# Table of maximum shift of a host atom, maximum gap near the Fermi level and defect formation energy for point defects in crystals that contain sulfur

Using VASP and PBEsol, we calculated the maximum shift of a host atom, maximum gap near the Fermi level and defect formation energy for 10 point defects in crystals that contain sulfur, and the table shows the results.

```
crystal     crystal structure                                             defect  max. shift of a host atom (Å)  max. gap near the Fermi level (eV)  defect formation energy (eV)
Bi2SO2                  P-3m1                  Bi interstitial, cell of 31 atoms                          2.664                               0.250                           4.2
K3NaS2O8                P-3m1                   H interstitial, cell of 29 atoms                          0.978                               2.029                           2.3
Zn3Cd2S5                  R3m          S vacancy (site 2 of 5), cell of 29 atoms                          0.788                               1.345                           3.2
Zn2SeS                    R3m                       Se vacancy, cell of 27 atoms                          0.615                               2.078                           3.1
CuAgS                    Cmcm                       Cu vacancy, cell of 23 atoms                          0.301                               0.469                           0.3
Pb6Te2Se3S                 Pm   S-on-Pb antisite (site 2 of 6), cell of 24 atoms                          0.245                               0.372                           2.1
SnSeS                     R3m   S-on-Sn antisite (site 1 of 2), cell of 24 atoms                          0.161                               0.394                           2.4
Mg2Zn3SeS4                R3m                 S-on-Se antisite, cell of 40 atoms                          0.107                               1.879                          -0.5
Cd2SeS                   P3m1                 Se-on-S antisite, cell of 36 atoms                          0.100                               0.666                           0.1
MgZn3HgS5                 R3m  Mg-on-Zn antisite (site 2 of 3), cell of 30 atoms                          0.096                               1.028                          -1.2
```

Look down the table and a trend appears: crystals whose maximum shift of a host atom is larger usually have a defect formation energy that is higher. The trend does not hold for the H interstitial in K3NaS2O8 and the Se vacancy in Zn2SeS. With 0.978 Å against 0.615 Å, the H interstitial in K3NaS2O8 is the one whose maximum shift of a host atom is larger, but its defect formation energy is lower (2.3 eV against 3.1 eV). The comparison of the Cu vacancy in CuAgS with the S-on-Sn antisite in SnSeS also goes against the trend. The maximum shift of a host atom of the Cu vacancy in CuAgS is larger (0.301 Å versus 0.161 Å), while its defect formation energy (0.3 eV) is lower than that of the S-on-Sn antisite in SnSeS (2.4 eV). No crystal in the table exceeds the defect formation energy of the Bi interstitial in Bi2SO2, at 4.2 eV, and none falls below that of the Mg-on-Zn antisite in MgZn3HgS5, at -1.2 eV.

The defects here are neutral, and their energies refer to atoms exchanged with the pure elements.